## Formation energy, density and mean nearest-neighbour distance across a set of crystals that contain tellurium

These 9 crystals that contain tellurium are listed with their formation energy, density and mean nearest-neighbour distance, which we calculated with PET-OMAD-S in UPET 0.3.1. No calculation is needed for the mean atomic mass, since the formula fixes it.

\begin{tabular}{lrrrrr}
\hline
crystal & structure & formation energy (eV/atom) & density (g/cm³) & mean nearest-neighbour distance (Å) & mean atomic mass (u) \\
\hline
NaLiZn3Te4 & F-43m & -0.50 & 4.9 & 2.673 & 82 \\
MgCu2Te3 & P3m1 & -0.19 & 5.4 & 2.583 & 89 \\
Pd4TeSe7 & R3 & -0.29 & 7.7 & 2.512 & 92 \\
ZnBeCdTe3 & Cc & -0.36 & 5.7 & 2.530 & 95 \\
ZnGeTe3 & Pm & -0.07 & 6.3 & 2.722 & 104 \\
SbTe & P6\_3/mmc & 0.19 & 5.5 & 3.064 & 125 \\
HfGeTe4 & Cmc2\_1 & -0.47 & 7.4 & 2.744 & 127 \\
Cs2Te & Pnma & -1.03 & 4.3 & 3.730 & 131 \\
CdPb3Te4 & Imma & -0.33 & 8.1 & 3.080 & 156 \\
\hline
\end{tabular}

As the mean atomic mass goes up, the mean nearest-neighbour distance mostly goes up with it. Pd4TeSe7 breaks this: its mean atomic mass is higher than that of NaLiZn3Te4, 92 u against 82 u, yet its mean nearest-neighbour distance is smaller, 2.512 Å against 2.673 Å. The largest mean nearest-neighbour distance belongs to Cs2Te, at 3.730 Å, and the smallest mean nearest-neighbour distance to Pd4TeSe7, at 2.512 Å.